The band gaps of crystals of space group P3m1 that contain sulfur

None of the numbers in this table were measured. They are the band gaps of 11 crystals of space group P3m1 that contain sulfur, computed with MS2 in GPAW. These calculations start from structures that had already been relaxed, using r2SCAN rather than the method applied here. One column is different in kind: the mean atomic mass is simply worked out from the formula of each crystal.

| crystal | mean atomic mass (u) | band gap (eV) |
|---|---|---|
| Hg4Se3S | 133.9 | 0.00 |
| Cd5Hg3SeS7 | 91.7 | 0.40 |
| Zn5Hg3SeS7 | 77.0 | 0.56 |
| Zn3TeSeS | 72.5 | 0.63 |
| Mg5Hg3SeS7 | 64.2 | 0.90 |
| Cd4Se3S | 89.8 | 0.99 |
| Zn3Cd3SeS5 | 64.4 | 1.51 |
| CdZnS2 | 60.5 | 1.67 |
| Zn4Se3S | 66.3 | 1.75 |
| Mg3TeSeS | 51.9 | 2.14 |
| Mg4Se3S | 45.8 | 3.49 |

Crystals with a higher mean atomic mass tend to have a smaller band gap. Compare Cd4Se3S and Zn3TeSeS: the mean atomic mass is higher for Cd4Se3S (89.8 u, against 72.5 u), while the band gap is larger (0.99 eV, against 0.63 eV). Likewise, when Zn4Se3S is compared with Mg5Hg3SeS7, the mean atomic mass is higher for Zn4Se3S (66.3 u, against 64.2 u for Mg5Hg3SeS7), but the band gap of Zn4Se3S is larger than that of Mg5Hg3SeS7, with 1.75 eV against 0.90 eV. The band gap ranges from 0.00 eV for Hg4Se3S up to 3.49 eV for Mg4Se3S.